Listed below are 9 crystals that contain indium. Their mean nearest-neighbour distance, transverse speed of sound and heat capacity at 300 K were calculated in VASP 6.6.1 with PBEsol.

```json
[
  {"crystal": "Al2InN3", "structure": "I-4m2", "mean nearest-neighbour distance (Å)": 1.95, "transverse speed of sound (km/s)": 4.2, "isobaric heat capacity at 300 K (J/(K·mol of atoms))": 16.92},
  {"crystal": "InN", "structure": "zinc blende", "mean nearest-neighbour distance (Å)": 2.16, "transverse speed of sound (km/s)": 2.8, "isobaric heat capacity at 300 K (J/(K·mol of atoms))": 19.66},
  {"crystal": "YIn2Cu3O6", "structure": "C2/m", "mean nearest-neighbour distance (Å)": 1.92, "transverse speed of sound (km/s)": 2.4, "isobaric heat capacity at 300 K (J/(K·mol of atoms))": 20.34},
  {"crystal": "AlIn2N3", "structure": "P-3m1", "mean nearest-neighbour distance (Å)": 2.20, "transverse speed of sound (km/s)": 4.0, "isobaric heat capacity at 300 K (J/(K·mol of atoms))": 20.50},
  {"crystal": "In2PN", "structure": "P-4m2", "mean nearest-neighbour distance (Å)": 2.29, "transverse speed of sound (km/s)": 2.5, "isobaric heat capacity at 300 K (J/(K·mol of atoms))": 21.62},
  {"crystal": "ZrInN2", "structure": "P4/mmm", "mean nearest-neighbour distance (Å)": 2.30, "transverse speed of sound (km/s)": 3.2, "isobaric heat capacity at 300 K (J/(K·mol of atoms))": 21.64},
  {"crystal": "In3AsP2", "structure": "P3m1", "mean nearest-neighbour distance (Å)": 2.56, "transverse speed of sound (km/s)": 2.4, "isobaric heat capacity at 300 K (J/(K·mol of atoms))": 23.09},
  {"crystal": "In4SbP3", "structure": "P-43m", "mean nearest-neighbour distance (Å)": 2.60, "transverse speed of sound (km/s)": 2.3, "isobaric heat capacity at 300 K (J/(K·mol of atoms))": 23.19},
  {"crystal": "InAg3", "structure": "Cu3Au type", "mean nearest-neighbour distance (Å)": 2.93, "transverse speed of sound (km/s)": 1.6, "isobaric heat capacity at 300 K (J/(K·mol of atoms))": 25.84}
]
```

On the whole, the larger the mean nearest-neighbour distance, the higher the heat capacity at 300 K. Al2InN3 and YIn2Cu3O6 go against this. Al2InN3 has the larger mean nearest-neighbour distance (1.95 Å against 1.92 Å) but a lower heat capacity at 300 K (16.92 J/(K·mol of atoms) against 20.34 J/(K·mol of atoms)). Mean nearest-neighbour distance is largest for InAg3 (2.93 Å) and smallest for YIn2Cu3O6 (1.92 Å).